This exercise uses calculated data for 15 gallium-doped crystals. The table gives distance to the site's neighbours and change in volume per atom, obtained with PET-MAD-S 1.6 in UPET 0.3.1.

```
crystal     crystal structure                      defect  mean distance to neighbours (Å)  change in volume (%)
Ti2AlC               P6_3/mmc  Ga-doped, cell of 32 atoms                            2.965                −0.174
Al5Ag                    C2/m  Ga-doped, cell of 36 atoms                            2.845                 0.144
HgCdTe2                  P3m1  Ga-doped, cell of 36 atoms                            2.683                −0.771
CdPb3S4                  R-3m  Ga-doped, cell of 32 atoms                            2.623                −0.858
ZnCu                     R-3m  Ga-doped, cell of 32 atoms                            2.618                 0.384
Ir2Si3                  P-3m1  Ga-doped, cell of 30 atoms                            2.552                 0.361
Sr3AlAs3                 Cmce  Ga-doped, cell of 28 atoms                            2.503                −0.024
HgCdSe2                  P3m1  Ga-doped, cell of 36 atoms                            2.473                −0.940
ZnCu2GeSe4              I-42m  Ga-doped, cell of 32 atoms                            2.465                 0.530
Si3Ge4Sn                P-43m  Ga-doped, cell of 32 atoms                            2.462                 0.362
SiGe              zinc blende  Ga-doped, cell of 32 atoms                            2.425                 0.374
Si3Ge                     R3m  Ga-doped, cell of 28 atoms                            2.386                 0.241
Co2CuS4                spinel  Ga-doped, cell of 28 atoms                            2.294                 1.526
MgZnO2                   R-3m  Ga-doped, cell of 28 atoms                            2.052                 0.702
MgB2                   P6/mmm  Ga-doped, cell of 72 atoms                            2.009                 2.564
```

A tendency appears when we sort by the distance to the site's neighbours. As the distance to the site's neighbours becomes larger, the change in volume per atom mostly becomes smaller. An example against the trend is Ga-doped Al5Ag compared with Ga-doped HgCdSe2. With 2.845 Å against 2.473 Å, Ga-doped Al5Ag has the larger distance to the site's neighbours. Its change in volume per atom, however, is larger: 0.144 % against −0.940 %. Some crystals here contain aluminium, namely 3 of them. Their distance to the site's neighbours averages 2.771 Å. The rest average 2.420 Å. The distance to the site's neighbours ranges from 2.009 Å for Ga-doped MgB2 to 2.965 Å for Ga-doped Ti2AlC. So Ga-doped Ti2AlC has the largest value, and Ga-doped MgB2 has the smallest.